In this section we turn to 10 crystals of four elements, whose band gap and effective electron mass were calculated with r2SCAN using GPAW and are set out in the table below.

```
crystal      structure  band gap (eV)  electron mass (mₑ)
NiWPb2O6         Fm-3m          2.416               2.271
TiGeN2O             Cc          2.954               2.152
Sr2HfTiO6         Pmm2          2.703               1.348
ZrSi4GeN8          I-4          2.950               0.506
KAlSiO4           P6_3          5.256               0.500
Ag3SeNO3           R3c          0.915               0.467
HfPbSO2         P4/mmm          1.760               0.189
MgZn8CdSe10       P3m1          1.541               0.138
AlInCu2Te4         I-4          0.950               0.107
AlIn2SbP2         Imm2          0.691               0.098
```

A tendency can be seen between the two properties, in that a larger band gap usually comes with a larger effective electron mass. Compare KAlSiO4 and NiWPb2O6. Although the band gap of KAlSiO4 is larger (5.256 eV against 2.416 eV), its effective electron mass (0.500 mₑ) is smaller than the 2.271 mₑ of NiWPb2O6. Although the band gap of TiGeN2O (2.954 eV) is close to that of ZrSi4GeN8 (2.950 eV), the two are clearly apart in effective electron mass, with 2.152 mₑ against 0.506 mₑ. Among these crystals the band gap is largest for KAlSiO4, at 5.256 eV, and smallest for AlIn2SbP2, at 0.691 eV.